The following table gathers 6 crystals of four elements. For each of them, the density and mean nearest-neighbour distance were obtained by calculation with PBE+D3(BJ) in VASP.

| crystal | density (g/cm³) | mean nearest-neighbour distance (Å) |
|---|---|---|
| Bi2Sb2Te3Se3 (Pm) | 7.14 | 2.95 |
| TiSn3SeS7 (P3m1) | 4.44 | 2.55 |
| Bi2Sb2Te3Se3 (R3m) | 7.15 | 2.98 |
| W2Mo2Se3S5 (P3m1) | 7.27 | 2.45 |
| Zr2Hf3Te5S5 (P3m1) | 6.68 | 2.68 |
| Zr4Te2Se3S3 (Pm) | 5.36 | 2.63 |

Between the mean nearest-neighbour distance and the density no clear relation can be seen in this table. The highest density in the table belongs to W2Mo2Se3S5 (7.27 g/cm³), the lowest to TiSn3SeS7 (4.44 g/cm³).